**The maximum zone-centre phonon frequency without LO shift, lattice parameter b, lattice parameter a and transverse speed of sound of some crystals of space group Immm that contain silver**

The table gives calculated values for 8 crystals of space group Immm that contain silver. It shows the maximum zone-centre phonon frequency without LO shift, lattice parameter b, lattice parameter a and transverse speed of sound. We used PET-OMat-S in UPET for all of them.

```
crystal     max. phonon at Γ, no LO shift (cm⁻¹)  b (Å)   a (Å)  transverse speed of sound (km/s)
CuAg3Sn2                                     149  4.205  4.1860                              1.61
NiCuAg2Sn2                                   182  4.252  4.0274                              1.33
Ag3BrCl2                                     153  5.700  4.0178                              1.18
CuAgAu2Sn2                                   150  4.344  3.9762                              1.44
Li4AgCl5                                     336  5.262  3.7008                              2.35
AgW3                                         213  4.483  3.3221                              2.11
NiAg2                                        185  3.720  2.8584                              1.79
Ag2Mo                                        171  4.334  2.7029                              1.87
```

The highest transverse speed of sound belongs to Li4AgCl5, with 2.35 km/s. The lowest transverse speed of sound belongs to Ag3BrCl2, with 1.18 km/s. Crystals with a higher transverse speed of sound mostly have a higher maximum zone-centre phonon frequency without LO shift as well. This is a trend, not a strict rule. An exception is CuAg3Sn2. Its transverse speed of sound is higher than that of NiCuAg2Sn2, at 1.61 km/s against 1.33 km/s. Its maximum zone-centre phonon frequency without LO shift is lower, though, at 149 cm⁻¹ against 182 cm⁻¹.